The following values of substitution energy and change in volume per atom were obtained from PET-OMat-S+D3(BJ) calculations in UPET 0.3.1 for 10 point defects in crystals that contain arsenic.

| crystal | crystal structure | defect | substitution energy (eV) | change in volume (%) |
|---|---|---|---|---|
| In3AsP2 | P3m1 | Ru-doped, cell of 24 atoms | 1.66 | -2.799 |
| Sb2AsS2 | C2/m | C-doped, cell of 30 atoms | 2.96 | -2.013 |
| Ga4InAs3P2 | R3m | Ge-doped, cell of 40 atoms | 0.26 | -1.059 |
| Al5B2As5P2 | R3m | Si-doped, cell of 42 atoms | 1.00 | -0.617 |
| BaCa2AsP | P4mm | S-doped, cell of 30 atoms | -1.66 | -0.297 |
| Al8BiAs7 | Pmm2 | Ga-doped, cell of 32 atoms | 0.24 | 0.067 |
| Al5As2P3 | R3m | Sn-doped, cell of 40 atoms | 2.33 | 1.237 |
| In3SbAsP | Pm | Te-doped, cell of 24 atoms | -0.03 | 2.473 |
| KNa2AsO4 | I-42m | Sn-doped, cell of 32 atoms | 2.66 | 3.385 |
| CaZn2As2 | P-3m1 | Sb-doped, cell of 30 atoms | 2.51 | 3.455 |

Among these crystals, the substitution energy of C-doped Sb2AsS2 is the highest, at 2.96 eV. That of S-doped BaCa2AsP is the lowest, at -1.66 eV. No clear connection between the substitution energy and the change in volume per atom can be seen among these crystals. The 6 crystals that contain phosphorus have a mean substitution energy of 0.59 eV, while the others have a mean of 2.09 eV.

Only neutral defects are treated here, and the energies assume that atoms are exchanged with the pure elements.